Calculations with PET-OMat-S in UPET supply the Debye temperature, Young's modulus and density of the 15 crystals of space group C2 that contain sulfur shown below.

| crystal | elastic Debye temperature (K) | Young's modulus (GPa) | density (g/cm³) |
|---|---|---|---|
| CdHg5Te2Se2S2 | 150 | 37.66 | 7.044 |
| Cu6HS2Cl | 240 | 46.80 | 5.570 |
| In2Cu2Se3S | 232 | 57.52 | 5.325 |
| Ga2Cu2Se3S | 285 | 75.98 | 5.128 |
| In2Cu2TeS3 | 247 | 60.56 | 5.058 |
| Al2Cu2Te3S | 254 | 64.20 | 4.881 |
| Ga4Ag2As2SeS3 | 264 | 65.45 | 4.847 |
| Mg4Hg2Te4SeS | 176 | 36.20 | 4.829 |
| Ga2Cu2SeS3 | 331 | 86.70 | 4.603 |
| CoCu2SnS4 | 315 | 78.16 | 4.548 |
| AlInCdTe2S2 | 198 | 39.60 | 4.474 |
| TiSn3Se2S6 | 264 | 57.33 | 4.294 |
| ScAlCdTe2S2 | 184 | 30.39 | 3.897 |
| Cs3RbGa4S8 | 141 | 15.62 | 3.258 |
| KMnP2S7 | 201 | 18.37 | 2.309 |

As a rule, the Debye temperature and the Young's modulus rise together in this table, although individual crystals may depart from this. An exception is found in KMnP2S7 and CdHg5Te2Se2S2. The Debye temperature of KMnP2S7 is higher (201 K against 150 K), but its Young's modulus, at 18.37 GPa, is lower than that of CdHg5Te2Se2S2, at 37.66 GPa. At the upper end of the range in Debye temperature stands Ga2Cu2SeS3, with 331 K. At the lower end stands Cs3RbGa4S8, with 141 K.